This table records the change in volume per atom and density of states near the Fermi level calculated for 9 point defects in crystals that contain niobium. VASP 6.6.1 was used with r2SCAN+D3(BJ) throughout.

```json
[
  {"crystal": "NbW3Se6S2", "crystal structure": "P3m1", "defect": "Te-doped, cell of 36 atoms", "change in volume (%)": 1.077, "DOS within 0.4 eV of the Fermi level (states/eV per atom)": 0.2},
  {"crystal": "NbSn2Se3S3", "crystal structure": "P3m1", "defect": "Te-doped, cell of 36 atoms", "change in volume (%)": 1.131, "DOS within 0.4 eV of the Fermi level (states/eV per atom)": 0.2},
  {"crystal": "NbMoSe2S2", "crystal structure": "P3m1", "defect": "I-doped, cell of 24 atoms", "change in volume (%)": 2.152, "DOS within 0.4 eV of the Fermi level (states/eV per atom)": 0.3},
  {"crystal": "Nb2CS2", "crystal structure": "R-3m", "defect": "Cl-doped, cell of 35 atoms", "change in volume (%)": 0.491, "DOS within 0.4 eV of the Fermi level (states/eV per atom)": 0.3},
  {"crystal": "NbWSe4", "crystal structure": "P-6m2", "defect": "6.25% Bi", "change in volume (%)": 1.307, "DOS within 0.4 eV of the Fermi level (states/eV per atom)": 0.3},
  {"crystal": "Nb2W2Se7S", "crystal structure": "Pm", "defect": "7.14% Sb", "change in volume (%)": 0.604, "DOS within 0.4 eV of the Fermi level (states/eV per atom)": 0.3},
  {"crystal": "NbMoSe3S", "crystal structure": "P3m1", "defect": "As-doped, cell of 24 atoms", "change in volume (%)": 0.799, "DOS within 0.4 eV of the Fermi level (states/eV per atom)": 0.3},
  {"crystal": "NbW2MoS8", "crystal structure": "Cm", "defect": "12.5% P", "change in volume (%)": -0.652, "DOS within 0.4 eV of the Fermi level (states/eV per atom)": 0.4},
  {"crystal": "NbMoSe4", "crystal structure": "P-6m2", "defect": "25% Bi", "change in volume (%)": 4.624, "DOS within 0.4 eV of the Fermi level (states/eV per atom)": 0.7}
]
```

The largest change in volume per atom in the table, 4.624 %, was found for NbMoSe4 with 25% Bi. The smallest, −0.652 %, was found for NbW2MoS8 with 12.5% P. In this set of crystals, the change in volume per atom gave no clear indication of the density of states near the Fermi level. Of the crystals in the table, 4 contain tungsten. Their change in volume per atom averaged 0.584 %, whereas the others averaged 1.839 %.